## Band gap on the k-point mesh and net spin moment per atom of crystals of space group C2/m

Take 9 crystals of space group C2/m. Their band gap on the k-point mesh and net spin moment per atom were worked out with r2SCAN in VASP, and that is what the table shows. The geometries used here come from an earlier relaxation with PBE+U. Zero stands for any gap under 0.1 eV.

\begin{tabular}{lrr}
\hline
crystal & gap on the k-point mesh (eV) & net moment per atom (μB) \\
\hline
V4CdO8 & 0.00 & 0.147 \\
Ni5MoO8 & 0.60 & 0.143 \\
SrLu2Mn2O7 & 0.00 & 0.667 \\
Li3Co4SbO8 & 1.26 & 0.000 \\
K2Ni2O3F2 & 0.90 & 0.000 \\
Na2Cr9O19 & 0.00 & 0.600 \\
Li4Co3BiO8 & 0.00 & 0.249 \\
CrFe2CoO6 & 0.22 & 0.100 \\
Cs2Cr2Bi2O7 & 0.68 & 0.000 \\
\hline
\end{tabular}

On the whole, the larger the net spin moment per atom, the smaller the band gap on the k-point mesh, as a rule rather than without fail. The tendency does not hold for every pair. Ni5MoO8 has the larger net spin moment per atom (0.143 μB against 0.100 μB for CrFe2CoO6), yet its band gap on the k-point mesh of 0.60 eV is larger than that of CrFe2CoO6, at 0.22 eV.

These calculations don't tell us whether all of these crystals can actually be made, and some of them exist only on paper.